Crystals of four elements and their minimum optical phonon frequency and Young's modulus

The table lists the minimum optical phonon frequency and Young's modulus of 11 crystals of four elements. All values were calculated with PET-OMat-S in UPET.

| crystal | min. optical phonon at Γ (cm⁻¹) | Young's modulus (GPa) |
|---|---|---|
| AlGa3BiAs3 (Pm) | 36 | 78.8 |
| NbCoRhRu (Pmmm) | 147 | 315.9 |
| VAl4HgSe8 (F-43m) | 54 | 66.2 |
| InCo2CuO4 (C2/m) | 21 | 170.1 |
| Co2NiRuSi8 (Pmmm) | 106 | 125.6 |
| LiNi2Ag3H4 (Amm2) | 45 | 68.5 |
| TiNb2CN2 (P-6m2) | 145 | 410.0 |
| Fe2Co2NiPt (Amm2) | 123 | 183.8 |
| MnFe2NiB2 (Fmm2) | 91 | 308.0 |
| MnCdTeSe (P3m1) | 58 | 22.2 |
| FeCoNi3Pt3 (Pmm2) | 86 | 232.4 |

Crystals with a higher Young's modulus mostly have a higher minimum optical phonon frequency. The tendency does not hold for InCo2CuO4 and MnCdTeSe. The Young's modulus of InCo2CuO4 is higher (170.1 GPa, against 22.2 GPa for MnCdTeSe). Its minimum optical phonon frequency is lower (21 cm⁻¹, against 58 cm⁻¹). AlGa3BiAs3 and VAl4HgSe8 are another exception. AlGa3BiAs3 has the higher Young's modulus (78.8 GPa against 66.2 GPa), but its minimum optical phonon frequency is lower: 36 cm⁻¹ against 54 cm⁻¹. The largest value of the minimum optical phonon frequency is 147 cm⁻¹, for NbCoRhRu. The smallest is 21 cm⁻¹, for InCo2CuO4.